### Films that contain sulfur: calculated electron affinity, minimum direct gap and ionisation energy

The table below summarises the electron affinity, minimum direct gap and ionisation energy of 12 films that contain sulfur. All values were obtained from HSE03 calculations performed in VASP 6.6.1. Structural relaxation was carried out beforehand at the PBE level.

| crystal | crystal structure | film | electron affinity (eV) | minimum direct gap (eV) | ionisation energy (eV) |
|---|---|---|---|---|---|
| Li2S(111) | antifluorite | 9.9 Å | 1.1 | 4.2 | 5.258 |
| NaBiS2(100) | Fdd2 | 8.1 Å | 3.0 | 2.4 | 5.257 |
| Pb2SeS(11-20) | R-3m | 4.3 Å | 3.1 | 2.3 | 5.208 |
| Pb5TeS4(11-20) | R-3m | 8.6 Å | 3.3 | 1.7 | 4.982 |
| SnPb2TeS2(11-20) | P3m1 | 8.7 Å | 3.4 | 1.5 | 4.698 |
| CdZnS2(11-20) | R3m | 6.0 Å | 3.7 | 2.8 | 6.490 |
| AlAgSeS(010) | Cc | 12.5 Å | 3.9 | 2.6 | 6.336 |
| SnPbSeS(11-20) | R3m | 6.4 Å | 3.9 | 1.1 | 4.566 |
| Ge2TeS(010) | Cm | 8.1 Å | 3.9 | 1.5 | 5.228 |
| CdBiS2Br(110) | C2/m | 7.8 Å | 4.1 | 2.7 | 6.729 |
| Pb3Te2S(10-10) | P-3m1 | 11.7 Å | 4.1 | 0.8 | 4.851 |
| TiS2(110) | Pca2_1 | 12.7 Å | 4.6 | 1.2 | 5.851 |

Of the crystals considered, CdBiS2Br(110) has the highest ionisation energy, at 6.729 eV, whereas SnPbSeS(11-20) has the lowest, at 4.566 eV. On the whole, the data show a positive tendency, with a higher ionisation energy mostly found alongside a larger minimum direct gap. One exception is Pb2SeS(11-20) relative to TiS2(110). The minimum direct gap is 2.3 eV for Pb2SeS(11-20) and 1.2 eV for TiS2(110), but the ionisation energy of Pb2SeS(11-20), 5.208 eV, is lower than the 5.851 eV of TiS2(110). The tendency is broken too by Li2S(111) relative to AlAgSeS(010): despite the larger minimum direct gap of Li2S(111) (4.2 eV, against 2.6 eV for AlAgSeS(010)), the ionisation energy of Li2S(111) (5.258 eV) is lower than that of AlAgSeS(010) (6.336 eV). The 5 crystals that contain lead have a mean ionisation energy of 4.861 eV, compared with 5.878 eV for the remainder.